Calculated values: density of states near the Fermi level, density and mean nearest-neighbour distance of crystals of three elements

The following table gives calculated density of states near the Fermi level, density and mean nearest-neighbour distance for 6 crystals of three elements. The calculations used LDA as implemented in GPAW 26.7.0.

```
crystal   structure  DOS within 0.2 eV of the Fermi level (states/eV per atom)  density (g/cm³)  mean nearest-neighbour distance (Å)
NbAlNi2     Heusler                                                        0.6            7.793                                 2.54
BaFe2S4        I4/m                                                        0.6            4.782                                 2.25
Hf2TiC3       P-3m1                                                        0.1           10.838                                 2.23
Mn2FePd3       Cmmm                                                        1.1           10.144                                 2.61
Al3InC3       P-6m2                                                        0.3            4.166                                 2.00
Al3NiCu2      P-3m1                                                        0.2            6.131                                 2.48
```

Mn2FePd3 shows the highest density of states near the Fermi level in the table (1.1 states/eV per atom), while Hf2TiC3 shows the lowest density of states near the Fermi level (0.1 states/eV per atom). The density of states near the Fermi level and the mean nearest-neighbour distance tend to rise together in this table. One departure from the trend concerns BaFe2S4 and Al3NiCu2. The density of states near the Fermi level is 0.6 states/eV per atom for BaFe2S4 and 0.2 states/eV per atom for Al3NiCu2, while the mean nearest-neighbour distance is 2.25 Å and 2.48 Å respectively, so the mean nearest-neighbour distance of BaFe2S4 is smaller.